12 crystals with the cubic Laves structure are listed below with their elastic constant C11, elastic constant C44, longitudinal speed of sound and lattice parameter a. All values were calculated with PET-MAD-S 1.6 in UPET 0.3.1.

| crystal | C11 (GPa) | C44 (GPa) | longitudinal speed of sound (km/s) | a (Å) |
|---|---|---|---|---|
| LaPt2 | 162 | 52.38 | 3.51 | 7.8333 |
| SrPd2 | 118 | 37.18 | 3.97 | 7.8571 |
| LaRh2 | 171 | 59.16 | 4.36 | 7.6672 |
| NaAu2 | 99 | 35.82 | 3.13 | 7.8687 |
| Au2Bi | 133 | 21.49 | 3.00 | 8.0383 |
| ZrV2 | 167 | 22.62 | 4.79 | 7.3777 |
| NbZn2 | 277 | 58.71 | 5.33 | 7.0816 |
| CaPd2 | 130 | 45.32 | 4.45 | 7.6924 |
| LaMg2 | 61 | 17.92 | 3.96 | 8.7587 |
| YPt2 | 222 | 86.67 | 4.16 | 7.6385 |
| BaPt2 | 149 | 49.61 | 3.45 | 7.9926 |
| MgAg2 | 92 | 32.75 | 3.90 | 7.7510 |

The highest longitudinal speed of sound belongs to NbZn2, at 5.33 km/s. The lowest longitudinal speed of sound belongs to Au2Bi, at 3.00 km/s. A larger lattice parameter a mostly goes with a lower longitudinal speed of sound in this table. LaMg2 has a larger lattice parameter a than NaAu2 (8.7587 Å against 7.8687 Å). Its longitudinal speed of sound is nevertheless higher: 3.96 km/s against 3.13 km/s.